**Computed minimum direct gap and mean nearest-neighbour distance for crystals that contain zirconium**

Listed below are the minimum direct gap and mean nearest-neighbour distance of 8 crystals that contain zirconium. All values were calculated with PBE in CP2K.

| crystal | structure | minimum direct gap (eV) | mean nearest-neighbour distance (Å) |
|---|---|---|---|
| Ca3Zr2HfO9 | Cmmm | 3.7 | 2.16 |
| SrZr3Pb2O9 | Amm2 | 3.3 | 2.14 |
| ZrHfTi2O8 | P2 | 2.8 | 1.96 |
| Sr2ZrPbO6 | P4mm | 1.0 | 2.21 |
| ZrS2 | P2_1/c | 1.0 | 2.54 |
| Zr2HfTiS8 | P-42m | 0.7 | 2.45 |
| Zr3HfSe8 | P-42m | 0.5 | 2.69 |
| ZrTiS4 | P-4m2 | 0.3 | 2.49 |

The mean nearest-neighbour distance is largest for Zr3HfSe8 (2.69 Å) and smallest for ZrHfTi2O8 (1.96 Å). Where the minimum direct gap is larger, the mean nearest-neighbour distance is mostly smaller. One exception is Ca3Zr2HfO9, whose minimum direct gap (3.7 eV) is larger than that of ZrHfTi2O8 (2.8 eV) while its mean nearest-neighbour distance (2.16 Å) is larger than that of ZrHfTi2O8 (1.96 Å). Not all of these crystals are necessarily accessible in practice. Some exist only on paper, and the calculations do not settle this.